**Calculated degree of spin polarisation near the Fermi level, density of states near the Fermi level and net spin moment per atom for crystals that contain nickel**

I ran PBEsol calculations in VASP for 8 crystals that contain nickel, and the table collects the resulting degree of spin polarisation near the Fermi level, density of states near the Fermi level and net spin moment per atom. The geometries were relaxed beforehand, using LDA. I include the mean atomic mass for reference. It depends only on the formula.

| crystal | structure | degree of spin polarisation (%) | mean atomic mass (u) | DOS within 0.2 eV of the Fermi level (states/eV per atom) | net moment per atom (μB) |
|---|---|---|---|---|---|
| MnCoNi3Pd3 | P-4m2 | 65.42 | 76.15 | 1.4 | 0.04 |
| NiPd | R-3m | 75.27 | 82.56 | 1.5 | 0.53 |
| NiAu | P6/mmm | 57.11 | 127.83 | 1.0 | 0.25 |
| FeNi | R-3m | 31.79 | 57.27 | 1.0 | 1.49 |
| Fe2Co3Ni3 | P-4m2 | 41.95 | 58.07 | 0.8 | 1.46 |
| Ni6Pt | C2/m | 73.88 | 78.18 | 1.6 | 0.57 |
| Co2Ni2Cu | R3m | 67.82 | 59.76 | 1.0 | 0.84 |
| MnCoNi3Pt3 | P-4m2 | 48.39 | 109.40 | 1.3 | 0.04 |

As a rule of thumb, the net spin moment per atom and the mean atomic mass pull in opposite directions here: where the net spin moment per atom is larger, the mean atomic mass tends to be lower. The tendency does not hold for NiPd compared with MnCoNi3Pd3. Although the net spin moment per atom of NiPd is larger (0.53 μB against 0.04 μB), its mean atomic mass, 82.56 u, is higher than the 76.15 u of MnCoNi3Pd3.